### The volume per atom and formation energy of crystals of space group P-6m2

For 11 crystals of space group P-6m2, the volume per atom and formation energy were calculated with MACE-MPA-0 using MACE, and the results are collected in the following table. The mean atomic mass needs no calculation, since it is determined by the formula of each crystal.

| crystal | volume per atom (Å³) | formation energy (eV/atom) | mean atomic mass (u) |
|---|---|---|---|
| Sc2ZnPbO6 | 13.009 | −2.2436 | 45.85 |
| ZnIn2SnO6 | 13.194 | −1.5567 | 50.97 |
| ZrNb5N6 | 11.050 | −1.2052 | 53.32 |
| BaSrSn2S6 | 26.138 | −0.9675 | 65.47 |
| TiTaAlC | 14.126 | −0.6572 | 66.95 |
| Cd2SeS | 22.348 | −0.4521 | 83.96 |
| LaGaNi4 | 14.972 | −0.4176 | 73.90 |
| Co2GeP | 12.726 | −0.3087 | 55.37 |
| Co2Pt2SiGe | 13.450 | −0.2515 | 101.46 |
| Al3Co2Cu3 | 13.183 | −0.1660 | 48.68 |
| FeBC | 8.080 | 0.2294 | 26.22 |

The largest volume per atom in the table belongs to BaSrSn2S6 (26.138 Å³), while FeBC has the smallest (8.080 Å³). As a rule, though not without exceptions, the crystals whose volume per atom is larger are also those whose mean atomic mass is higher. Not every pair follows this rule. With 26.138 Å³ against 13.450 Å³, BaSrSn2S6 has a larger volume per atom than Co2Pt2SiGe, but its mean atomic mass is lower: 65.47 u compared with 101.46 u. The same kind of departure appears when Sc2ZnPbO6 is compared with ZrNb5N6. At 13.009 Å³, the volume per atom of Sc2ZnPbO6 is larger than that of ZrNb5N6, which is 11.050 Å³, but the mean atomic mass of Sc2ZnPbO6, at 45.85 u, is lower than the value of 53.32 u for ZrNb5N6. Although ZnIn2SnO6 and Co2Pt2SiGe are almost equal in volume per atom, at 13.194 Å³ and 13.450 Å³, their mean atomic mass differs markedly: 50.97 u against 101.46 u.